### Calculated values of distance to the site's neighbours and change in volume per atom for point defects in crystals that contain aluminium

The distance to the site's neighbours and change in volume per atom of 10 point defects in crystals that contain aluminium were computed at the r2SCAN level with VASP 6.6.1. The table below gives the results.

```
crystal    crystal structure                      defect  mean distance to neighbours (Å)  change in volume (%)
AlGaIn3P5               Imm2                      20% Se                             2.68                 5.300
CsAl3                  I-4m2  Pb-doped, cell of 24 atoms                             2.81                 1.854
Al                       fcc                     3.7% Cd                             2.87                 1.650
Sc4Al3N7                R-3m                    11.1% Zn                             2.21                 0.965
Sc5Al2N7                C2/m                     7.14% C                             2.21                 0.846
Al6GaSbP6                R3m  In-doped, cell of 42 atoms                             2.64                 0.825
Al7Co                   P2/m                    7.14% Ge                             2.84                 0.389
GaAlN2                  P3m1                    16.7% Si                             1.86                 0.299
Al6O                    R-3m                    12.5% Cl                             2.71                −0.373
Al2Cu              CdI2 type                    12.5% Zn                             2.74                −0.913
```

AlGaIn3P5 with 20% Se had the largest change in volume per atom, at 5.300 %, and Al2Cu with 12.5% Zn the smallest, at −0.913 %. In this set, the change in volume per atom did not follow the distance to the site's neighbours in any clear way. Averaged over the 3 crystals that contain gallium, the change in volume per atom was 2.141 %, against 0.631 % for the rest. AlGaIn3P5 with 20% Se and Al6O with 12.5% Cl had nearly the same distance to the site's neighbours (2.68 Å and 2.71 Å) but clearly different changes in volume per atom (5.300 % and −0.373 %).